This update covers 10 bismuth-doped crystals, with the distance to the site's neighbours, maximum atomic spin moment and substitution energy of each calculated with PBEsol in the unnamed code.

| crystal | crystal structure | defect | mean distance to neighbours (Å) | max. spin moment of an atom (μB) | substitution energy (eV) |
|---|---|---|---|---|---|
| MgTe | R3m | Bi-doped, cell of 42 atoms | 2.872 | 0.3 | 2.702 |
| VCo2Sn | Heusler | Bi-doped, cell of 32 atoms | 2.617 | 1.0 | 1.782 |
| BeCd3S4 | P-43m | Bi-doped, cell of 32 atoms | 2.469 | 0.2 | 3.355 |
| MnSnO3 | R3c | Bi-doped, cell of 40 atoms | 2.323 | 3.9 | 1.332 |
| Sr4SnO6 | R-3c | Bi-doped, cell of 44 atoms | 2.247 | 0.1 | 2.893 |
| VO2 | P4_2/mnm | Bi-doped, cell of 24 atoms | 2.227 | 0.8 | 4.790 |
| SiO2 | P3_221 | Bi-doped, cell of 27 atoms | 2.098 | 0.2 | 7.322 |
| Sc2Ge2O7 | C2/m | Bi-doped, cell of 33 atoms | 2.090 | 0.2 | 3.957 |
| In2Ge2O7 | C2/m | Bi-doped, cell of 33 atoms | 2.089 | 0.2 | 3.676 |
| ZrSiO4 | I4_1/amd | Bi-doped, cell of 48 atoms | 2.035 | 0.2 | 9.045 |

As a rough rule here, the higher the substitution energy, the smaller the distance to the site's neighbours. Bi-doped MgTe and Bi-doped MnSnO3 go against this. The substitution energy of Bi-doped MgTe is higher (2.702 eV versus 1.332 eV), but its distance to the site's neighbours, 2.872 Å, is larger than the 2.323 Å of Bi-doped MnSnO3.